## A table of minimum direct gaps for crystals that contain oxygen

We calculated the minimum direct gaps for 9 crystals that contain oxygen and collected the results in the table below. The method was GLLB-SC, and the program was GPAW. As a first step, done beforehand, the crystal structures had been relaxed with LDA. The column with the mean atomic mass was taken from the formulas, not from the calculations.

| crystal | minimum direct gap (eV) | mean atomic mass (u) |
|---|---|---|
| CdSnO3 (R-3) | 3.162 | 55.82 |
| TiO2 (P4_2/mnm) | 3.874 | 26.62 |
| Sr2ZnMoO6 (Fm-3m) | 4.035 | 43.26 |
| Ba2TiSnO6 (P4/mmm) | 4.091 | 53.72 |
| NaNbO3 (Pnma) | 4.514 | 32.78 |
| NaNbO3 (cubic perovskite) | 4.560 | 32.78 |
| Ta2O5 (Cmmm) | 5.064 | 63.13 |
| ZrSnPb2O6 (R3m) | 5.160 | 72.03 |
| TiSi2O6 (C222) | 7.010 | 22.23 |

In this set of crystals, the mean atomic mass told us little about the minimum direct gap. We saw no clear pattern between them. Of all the crystals, TiSi2O6 had the largest minimum direct gap (7.010 eV), while CdSnO3 had the smallest (3.162 eV).